## Surface energy and mean nearest-neighbour distance of films that contain gallium

For 17 films that contain gallium, the surface energy and mean nearest-neighbour distance were calculated with MACE-MPA-0 in MACE, and the results are collected below.

```
crystal,crystal structure,film,surface energy (J/m²),mean nearest-neighbour distance (Å)
GaInSbP(11-20),R3m,4.3 Å,0.27,2.482
Ga2Ni3Sb2(001),C2/m,5.1 Å,0.35,2.461
Ga2SbP(100),Pmn2_1,8.3 Å,0.38,2.432
GaInSbAs(11-20),P3m1,6.6 Å,0.40,2.548
Ga2In3SbAs4(100),Imm2,8.5 Å,0.43,2.575
AlGa4Sb5(100),Imm2,8.8 Å,0.44,2.659
Ga2SbAs(11-20),R3m,6.4 Å,0.45,2.509
Ga3SbAs2(100),I-4m2,10.3 Å,0.50,2.506
GaBP2(11-20),R3m,5.2 Å,0.51,2.029
GaAs(110),zinc blende,4.0 Å,0.53,2.437
Ga3AlAs4(010),Cm,6.1 Å,0.60,2.453
La3Ga(111),Cu3Au type,14.3 Å,0.70,3.278
GaAg2(10-10),P-62m,6.8 Å,0.73,2.781
Al4GaAsP4(010),Cm,7.9 Å,0.77,2.348
LaGaO3(11-20),R-3c,8.4 Å,0.95,2.034
HfGaNi2As(100),I4mm,7.6 Å,1.13,2.380
GaNi3(111),Cu3Au type,8.1 Å,1.83,2.516
```

Sorting the crystals by mean nearest-neighbour distance leaves their surface energy without any recognisable pattern. Averaged over the 3 crystals that contain nickel, the surface energy comes to 1.10 J/m². For the remaining crystals the mean is 0.55 J/m².